Point defects in crystals that contain tin: maximum shift of a host atom and outward shift of the neighbours

For 13 point defects in crystals that contain tin, we calculated the maximum shift of a host atom and outward shift of the neighbours with PBEsol as implemented in VASP.

| crystal | crystal structure | defect | max. shift of a host atom (Å) | mean outward shift of neighbours (Å) |
|---|---|---|---|---|
| Si10GeSn | Cm | Si vacancy (site 2 of 10), cell of 35 atoms | 1.81 | -0.41 |
| GeSn2Te2Se | P3m1 | Sn-on-Te antisite (next to 6 Sn), cell of 24 atoms | 0.14 | -0.11 |
| GeSnO4 | Cmmm | Ge-on-Sn antisite, cell of 24 atoms | 0.13 | -0.10 |
| TaSnS2 | P6_3/mmc | S vacancy, cell of 31 atoms | 0.09 | -0.09 |
| Cu2ZnSnS4 | I-42m | Cu vacancy, cell of 31 atoms | 0.07 | -0.07 |
| AgPd2Sn2 | P3m1 | Pd-on-Ag antisite, cell of 30 atoms | 0.12 | -0.04 |
| InAg6Sn | P4/mmm | Ag vacancy (next to 8 Ag and 4 Sn), cell of 31 atoms | 0.06 | -0.03 |
| Zr6AlSn | Pm-3 | Sn vacancy, cell of 31 atoms | 0.02 | -0.02 |
| Li2ZnPd4Sn | R-3m | Sn-on-Zn antisite, cell of 32 atoms | 0.08 | 0.06 |
| Ta3SnS6 | P6_3/mcm | Sn-on-S antisite, cell of 40 atoms | 0.30 | 0.07 |
| PbSnS2 | Amm2 | Pb-on-S antisite (5-fold site), cell of 24 atoms | 0.17 | 0.10 |
| Si3Sn2 | R3m | Sn-on-Si antisite (site 6 of 6), cell of 30 atoms | 0.17 | 0.17 |
| Si2GeSnO8 | Pmmm | Si vacancy (site 2 of 2), cell of 35 atoms | 0.24 | 0.17 |

The data give no clear sign that the outward shift of the neighbours depends on the maximum shift of a host atom.